## Distance to the site's neighbours, density of states near the Fermi level and change in volume per atom for a set of point defects in crystals that contain gold

For this exercise I calculated the distance to the site's neighbours, density of states near the Fermi level and change in volume per atom of 15 point defects in crystals that contain gold with PBEsol, running the unnamed code, and collected the results in the table below.

| crystal | crystal structure | defect | mean distance to neighbours (Å) | DOS within 0.4 eV of the Fermi level (states/eV per atom) | change in volume (%) |
|---|---|---|---|---|---|
| ZnGaAu | P-62m | Cu-doped, cell of 27 atoms | 2.5692 | 0.279 | -1.874 |
| Cu3Au | Cu3Au type | Pd-doped, cell of 32 atoms | 2.6001 | 0.281 | -0.672 |
| Ni2CuAu3Sn2 | Amm2 | Zn-doped, cell of 32 atoms | 2.6703 | 0.484 | 0.686 |
| In2AuSb3 | Imm2 | Ge-doped, cell of 30 atoms | 2.6743 | 0.458 | -1.003 |
| Au2PdSn3 | R-3c | 16.7% Ga | 2.6804 | 0.372 | -2.863 |
| Ni2CuAuSn4 | P2/m | Ga-doped, cell of 32 atoms | 2.7078 | 0.404 | 2.068 |
| CuAu | P4/mmm | Co-doped, cell of 32 atoms | 2.7160 | 0.389 | -0.096 |
| MgAu2Sn2Pb | R3m | 25% Ge | 2.7431 | 0.392 | -2.351 |
| Ti3Au | Pm-3n | 25% Ni | 2.7523 | 1.139 | -2.299 |
| CuAu5Sn6 | P-3m1 | 6.67% Zn | 2.7788 | 0.330 | -0.192 |
| AgAu3 | Cu3Au type | Li-doped, cell of 32 atoms | 2.8437 | 0.289 | -0.656 |
| In2Au | antifluorite | 6.25% Ag | 2.8531 | 0.341 | -0.917 |
| Ag3Au | I4/mmm | Hg-doped, cell of 32 atoms | 2.8980 | 0.268 | 0.577 |
| NbAu2 | P6/mmm | Ti-doped, cell of 27 atoms | 2.9577 | 0.353 | -0.235 |
| Au5Sn | R32 | 20% Ga | 3.0359 | 0.303 | 2.673 |

The highest density of states near the Fermi level in the table belongs to Ti3Au with 25% Ni (1.139 states/eV per atom), the lowest to Hg-doped Ag3Au (0.268 states/eV per atom). Sorting the table by distance to the site's neighbours does not bring the density of states near the Fermi level values into any recognizable order. A similar distance to the site's neighbours does not guarantee a similar density of states near the Fermi level. For MgAu2Sn2Pb with 25% Ge I get 2.7431 Å and 0.392 states/eV per atom, for Ti3Au with 25% Ni 2.7523 Å and 1.139 states/eV per atom.